The table below lists the density, density of states near the Fermi level and lattice parameter a of 7 crystals with the cubic perovskite structure, all calculated with vdW-DF in SIESTA 5.4.2.

| crystal | density (g/cm³) | DOS within 0.2 eV of the Fermi level (states/eV per atom) | a (Å) |
|---|---|---|---|
| CaVO3 | 4.07 | 0.34 | 3.84 |
| VAlO3 | 4.26 | 0.59 | 3.66 |
| CaMoO3 | 4.79 | 0.39 | 4.00 |
| MgTaO3 | 6.46 | 0.32 | 4.02 |
| TaZnO3 | 7.56 | 0.39 | 4.01 |
| TaCdO3 | 8.53 | 0.42 | 4.05 |
| TaHgO3 | 10.66 | 0.35 | 4.06 |

As a rule of thumb for this table, a larger lattice parameter a goes along with a higher density, though not in every case. The tendency does not hold for CaVO3 and VAlO3. Although the lattice parameter a of CaVO3 is larger (3.84 Å against 3.66 Å), its density is lower than that of VAlO3 (4.07 g/cm³ against 4.26 g/cm³). The series TaZnO3 4.01 Å, TaCdO3 4.05 Å, TaHgO3 4.06 Å replaces one element by the next heavier one in its group, and the lattice parameter a increases each time.